# Density and volume per atom across crystals of three elements

Below are density and volume per atom of 10 crystals of three elements. The values come from PBE calculations run in VASP.

```
crystal,structure,density (g/cm³),volume per atom (Å³)
MgSc2C2,P4/mmm,2.475,18.6
Be3CdS2,P4/mmm,3.167,17.8
La3MgTe2,P6mm,3.510,54.9
HfSi2B2,Pn-3m,4.903,17.4
Ga2Ge3O,P4/mmm,5.038,20.5
Ga4Sb3P,I-42m,5.109,27.4
Zr3MoGe,P6/mmm,5.308,27.7
Zr2CrN2,P-3m1,5.524,15.8
CdPdTe6,R-3,6.798,30.1
Pd3PtSe8,P-3m1,7.594,20.9
```

Sorting by density gives no recognisable pattern in volume per atom. Mean atomic mass over volume per atom gives the density. In u and Å³ the conversion factor to g/cm³ is 1.6605. At the top of the volume per atom range is La3MgTe2 with 54.9 Å³. At the bottom is Zr2CrN2 with 15.8 Å³.